Crystals of space group Pm that contain ruthenium compared by lattice parameter b and lattice parameter a

The table below lists the lattice parameter b and lattice parameter a of 8 crystals of space group Pm that contain ruthenium, calculated with LDA in SIESTA. The column of mean atomic masses is derived from the formulas and is independent of the calculations.

```
crystal	b (Å)	mean atomic mass (u)	a (Å)
CoRu3Si3Ge	2.923	64.88	5.677
NiRuSiGe	3.051	65.12	5.606
Ni2PdRuGe4	3.230	76.92	5.586
PtIr2RuSi4	3.149	99.12	5.549
Ni2PdRuSi4	3.051	54.65	5.482
NiPt2RuSi4	3.349	82.78	5.418
Ni2PtRuSi4	3.131	65.73	5.383
Al3Cu4Ru3	4.116	63.83	4.814
```

No crystal here exceeds Al3Cu4Ru3 in lattice parameter b, and none falls below CoRu3Si3Ge, whose value of 2.923 Å compares with 4.116 Å for Al3Cu4Ru3. Sorting the table by lattice parameter a shows the lattice parameter b changing in the opposite direction in most cases, if not in all. Compare Ni2PdRuGe4 with Ni2PdRuSi4. The former has the larger lattice parameter a, 5.586 Å against 5.482 Å, but its lattice parameter b is larger, 3.230 Å against 3.051 Å.